This table collects calculated formation energy, effective hole mass, density and volume per atom for 7 crystals of three elements, obtained with r2SCAN as implemented in VASP.

| crystal | formation energy (eV/atom) | hole mass (mₑ) | density (g/cm³) | volume per atom (Å³) |
|---|---|---|---|---|
| Cs4TeSe5 (Cm) | −1.01 | 2.20 | 4.393 | 39.8 |
| Rb4MoS4 (P-43m) | −1.09 | 2.36 | 3.159 | 33.1 |
| GaAlAs2 (P-4m2) | −0.54 | 0.20 | 4.482 | 22.8 |
| LiNbS3 (R3c) | −1.12 | 0.82 | 3.349 | 19.4 |
| Hf2SeN2 (Immm) | −1.94 | 0.39 | 8.887 | 17.3 |
| KPO3 (R3m) | −2.22 | 2.96 | 2.377 | 16.5 |
| Ca6GeO8 (Fm-3m) | −2.98 | 1.48 | 3.497 | 14.0 |

Of all entries, Hf2SeN2 has the highest density (8.887 g/cm³) and KPO3 the lowest (2.377 g/cm³). Crystals with a larger effective hole mass mostly have a lower density. This does not hold for Cs4TeSe5 and LiNbS3. The effective hole mass of Cs4TeSe5 is larger (2.20 mₑ against 0.82 mₑ), while its density is higher (4.393 g/cm³ against 3.349 g/cm³).